Electron affinity and band gap of films with (010) faces from calculation

In what follows, 16 films with (010) faces are compared by their electron affinity and band gap, all calculated with PBE0@PBE in GPAW 26.7.0. The crystal structures had been relaxed with LDA before these calculations.

| crystal | crystal structure | film | electron affinity (eV) | band gap (eV) |
|---|---|---|---|---|
| SnSiO4(010) | Cmmm | 15.9 Å | 4.6 | 4.24 |
| Al3Sb2As(010) | Imm2 | 12.7 Å | 3.8 | 1.81 |
| Ta2O5(010) | Cmmm | 12.9 Å | 3.7 | 3.48 |
| Ga2S3(010) | Cc | 12.6 Å | 3.7 | 3.83 |
| GeSe2(010) | Fdd2 | 21.3 Å | 3.7 | 3.08 |
| ZnCdHgS3(010) | Imm2 | 5.9 Å | 3.5 | 3.12 |
| ZnCd2Te2S(010) | Imm2 | 8.6 Å | 3.4 | 2.53 |
| ZnCd2Te2Se(010) | Imm2 | 6.5 Å | 3.3 | 2.68 |
| Al3GaSbAs3(010) | Cm | 4.1 Å | 3.1 | 2.99 |
| Li2TaNbN4(010) | C2/m | 7.6 Å | 2.9 | 2.44 |
| MgZn2SeS2(010) | – | 12 Å, Se at the surface | 2.6 | 4.06 |
| MgZn2TeS2(010) | – | 12 Å, Te at the surface | 2.6 | 2.78 |
| SrLiSb(010) | Pnma | 4.7 Å | 2.0 | 1.94 |
| YTaO4(010) | P2/c | 5.4 Å | 1.8 | 7.48 |
| ZrHfO4(010) | Pmmn | 3.5 Å | 1.3 | 6.24 |
| ZrO2(010) | P2_1/c | 7.8 Å | 0.9 | 4.19 |

Across the table, the electron affinity is largest for SnSiO4(010) (4.6 eV) and smallest for ZrO2(010) (0.9 eV). Within this set, knowing the band gap gives no clear indication of the electron affinity. Similar in band gap (4.24 eV and 4.19 eV), the crystals SnSiO4(010) and ZrO2(010) nonetheless differ markedly in electron affinity, at 4.6 eV and 0.9 eV.